Table of maximum atomic spin moments for crystals that contain cobalt

Calculated values of maximum atomic spin moments for 12 crystals that contain cobalt follow. Method: AM05, program: SIESTA. Before the calculations, each structure was relaxed using PBEsol. The column of mean atomic mass was taken from the formulas, not computed.

\begin{tabular}{lrr}
\hline
crystal & mean atomic mass (u) & max. spin moment of an atom (μB) \\
\hline
Fe7CoPt8 (Cmmm) & 125.66 & 2.9 \\
FeCo4Pt3 (I4/mmm) & 109.60 & 2.9 \\
Co3Rh3W2 (Amm2) & 106.65 & 0.3 \\
TaNbCo4 (R-3m) & 84.93 & 0.1 \\
CoNi2Ru (R3m) & 69.35 & 1.4 \\
CoPtRu6Si8 (Pm) & 67.82 & 0.4 \\
Co2Ni (I4/mmm) & 58.85 & 1.6 \\
Fe13Co3 (P4/mmm) & 56.42 & 2.4 \\
Ti3Co3SiGe2 (P-62m) & 54.86 & 0.0 \\
Co4Si3Ge (Amm2) & 49.08 & 0.4 \\
MnCoO3 (R-3) & 32.37 & 2.5 \\
Li2FeCoO4 (I-4m2) & 24.08 & 2.5 \\
\hline
\end{tabular}

The 4 crystals that contain iron have a mean maximum atomic spin moment of 2.7 μB, the others one of 0.8 μB. In this set, maximum atomic spin moment shows no clear dependence on mean atomic mass.